**Comparing films that contain titanium by surface energy and minimum direct gap**

For each of 8 films that contain titanium, the table gives the surface energy and minimum direct gap, computed with PBEsol using the Quantum ESPRESSO 7.5 code.

| crystal | crystal structure | film | surface energy (J/m²) | minimum direct gap (eV) |
|---|---|---|---|---|
| CsRbTiF6(11-20) | P3m1 | 9.1 Å | 0.272 | 4.432 |
| MgTiO3(0001) | R-3 | 9.2 Å | 1.100 | 3.702 |
| BaSrZrTiO6(100) | I-4 | 5.7 Å | 0.934 | 3.659 |
| Sr2HfTiO6(100) | I4/m | 5.6 Å | 1.055 | 3.620 |
| ZrTiPb2O6(010) | Amm2 | 8.0 Å | 0.767 | 2.804 |
| HfTiO4(100) | C2/m | 10.1 Å | 1.046 | 2.602 |
| TiO2(001) | I4_1/amd | 19.1 Å | 1.193 | 1.765 |
| TiCu4S4(001) | I-42m | 15.7 Å | 0.342 | 1.423 |

Of all the crystals here, TiO2(001) has the highest surface energy, at 1.193 J/m², and CsRbTiF6(11-20) the lowest surface energy, at 0.272 J/m². Plotting the surface energy against the minimum direct gap for these crystals would give a scatter with no clear trend.